Results: change in volume per atom and distance to the site's neighbours for indium-doped crystals

Below are the change in volume per atom and distance to the site's neighbours for 18 indium-doped crystals. All values are my own calculations, done with MACE-MPA-0 in MACE.

```
crystal      crystal structure                                                               defect  change in volume (%)  mean distance to neighbours (Å)
NaTlO2                    R-3m                                           In-doped, cell of 28 atoms                  −1.2                            2.250
IrRu                      R-3m                                           In-doped, cell of 32 atoms                   1.0                            2.787
AlCu                      C2/m                                           In-doped, cell of 30 atoms                   2.0                            2.802
Si2SnO6                     C2                                           In-doped, cell of 36 atoms                   0.0                            2.047
ZnS                     P6_3mc                                           In-doped, cell of 32 atoms                   1.2                            2.491
Pd                         fcc                                           In-doped, cell of 27 atoms                   0.8                            2.811
MgZn3O4                   P3m1                                           In-doped, cell of 32 atoms                   2.3                            2.100
BiFeO3                     R3c                                           In-doped, cell of 40 atoms                   2.1                            2.195
NaSn5                  P-42_1m                                           In-doped, cell of 24 atoms                   0.1                            3.656
Al5GaAs2P4                P3m1                                           In-doped, cell of 48 atoms                   0.9                            2.558
TiO2                  P4_2/mnm                                           In-doped, cell of 24 atoms                   6.7                            2.164
MgZnO2                    Cmmm  In-doped, +1.6% biaxial strain in the (001) plane, cell of 32 atoms                   1.6                            2.099
Al                         hcp                                           In-doped, cell of 48 atoms                   1.4                            2.947
Ba5Sn3                  I4/mcm                                           In-doped, cell of 32 atoms                   1.2                            3.908
Ni4Pd3SiGe4               I4mm                                           In-doped, cell of 24 atoms                   3.2                            2.745
ZrTiSi4                   F222                                           In-doped, cell of 36 atoms                   1.6                            2.960
HgPd                    P4/mmm                                           In-doped, cell of 32 atoms                   0.0                            2.935
GaN                   wurtzite                                           In-doped, cell of 36 atoms                   1.7                            2.125
```

In-doped TiO2 has the largest change in volume per atom in the table, 6.7 %, and In-doped NaTlO2 has the smallest change in volume per atom, −1.2 %. In this set, knowing the distance to the site's neighbours of a crystal tells me little about its change in volume per atom. For In-doped BiFeO3 I get a distance to the site's neighbours of 2.195 Å and for In-doped TiO2 one of 2.164 Å, so nearly the same. Their changes in volume per atom, 2.1 % and 6.7 %, are clearly apart.